Here are 11 crystals of three elements, with their Debye temperature and Poisson's ratio as calculated with MACE-MPA-0+D3(BJ) using MACE.

```
crystal   structure  elastic Debye temperature (K)  Poisson's ratio
SiGe3C4       P-43m                            687           0.2293
Mg3SeO6         R-3                            669           0.2687
Ge3N2O3        Cmcm                            583           0.2657
Sc3AlO6          Cm                            566           0.3325
Ge3Sn3N8       Imm2                            553           0.2886
Zr3HfO8          Pm                            502           0.2887
SiSn3C4       P-43m                            447           0.3302
Al6SbAs5       P3m1                            340           0.3268
GaAlAs2        P3m1                            321           0.3215
MgZnSe2         R3m                            254           0.3379
In2SbP        P-4m2                            201           0.3457
```

Looking at Debye temperature alone, SiGe3C4 leads with 687 K, and In2SbP trails with 201 K. As a rule, the Debye temperature falls as the Poisson's ratio rises in this table. Sc3AlO6 and GaAlAs2 go against this tendency. Sc3AlO6 has the higher Poisson's ratio (0.3325 against 0.3215), yet its Debye temperature is higher than that of GaAlAs2: 566 K compared with 321 K. The 3 crystals that contain germanium have a mean Debye temperature of 608 K, the others one of 412 K.